### Crystals of space group Cmmm that contain tungsten: calculated density and mean nearest-neighbour distance

We calculated the density and mean nearest-neighbour distance of 6 crystals of space group Cmmm that contain tungsten with GFN1-xTB, using tblite, and the results are collected in the table. The mean atomic mass in the table is taken from the formula rather than from the calculations.

```
crystal   density (g/cm³)  mean nearest-neighbour distance (Å)  mean atomic mass (u)
W2MoS9                3.8                               2.3306                  62.7
TaNbW2S8              6.6                               2.3785                  74.8
TiW7                 16.6                               2.7564                 166.8
NbW7                 16.9                               2.7820                 172.5
TaNbW12              17.6                               2.7849                 177.1
TaW7                 17.9                               2.7781                 183.5
```

On the whole, crystals with a higher mean atomic mass also have a larger mean nearest-neighbour distance, though the pattern is not without exceptions. The tendency does not always hold. For TaW7 the mean atomic mass is 183.5 u, for NbW7 it is 172.5 u. The mean nearest-neighbour distance of TaW7 is 2.7781 Å, which is smaller than the 2.7820 Å of NbW7. Of all the crystals listed, TaNbW12 has the largest mean nearest-neighbour distance (2.7849 Å) and W2MoS9 the smallest (2.3306 Å).